## The gap between filled and empty levels and outward shift of the neighbours of point defects in crystals that contain tellurium from calculation

The calculations used r2SCAN+D3(BJ) as implemented in VASP 6.6.1. They were carried out for 12 point defects in crystals that contain tellurium. The table gives the resulting gap between filled and empty levels and outward shift of the neighbours.

| crystal | crystal structure | defect | gap between filled and empty levels (eV) | mean outward shift of neighbours (Å) |
|---|---|---|---|---|
| Te | P3_221 | Te vacancy, cell of 26 atoms | 0.00 | −0.344 |
| Ga2TeSe | P6_3mc | Te vacancy, cell of 31 atoms | 0.24 | −0.237 |
| In2TeSe | P3m1 | Se vacancy (site 2 of 2), cell of 31 atoms | 0.32 | −0.222 |
| ZrTe5 | Cmcm | Zr vacancy, cell of 35 atoms | 0.00 | −0.179 |
| Sb4Te5Se | C2/m | Te vacancy (site 1 of 3), cell of 29 atoms | 0.32 | −0.165 |
| Sc2Sb4Te3Se6 | Cm | Se vacancy (site 5 of 6), cell of 29 atoms | 0.11 | −0.103 |
| Sb2Te3 | R-3m | Te vacancy (6-fold site), cell of 34 atoms | 0.00 | −0.103 |
| Mo4Te3SeS4 | Pm | Te vacancy (site 3 of 3), cell of 23 atoms | 0.16 | −0.067 |
| Bi3SbTe4S2 | R3m | Te-on-Bi antisite (site 1 of 3), cell of 30 atoms | 0.00 | −0.048 |
| Mo2TeS3 | P3m1 | S vacancy (site 3 of 3), cell of 23 atoms | 0.00 | −0.030 |
| Sb4Te3Se3 | P-1 | Sb vacancy (next to 2 Se and 4 Te), cell of 29 atoms | 0.00 | −0.013 |
| W2Mo2TeS7 | P3m1 | W vacancy (site 1 of 2), cell of 35 atoms | 0.53 | 0.027 |

A crystal's gap between filled and empty levels gives no clear hint of its outward shift of the neighbours in this set.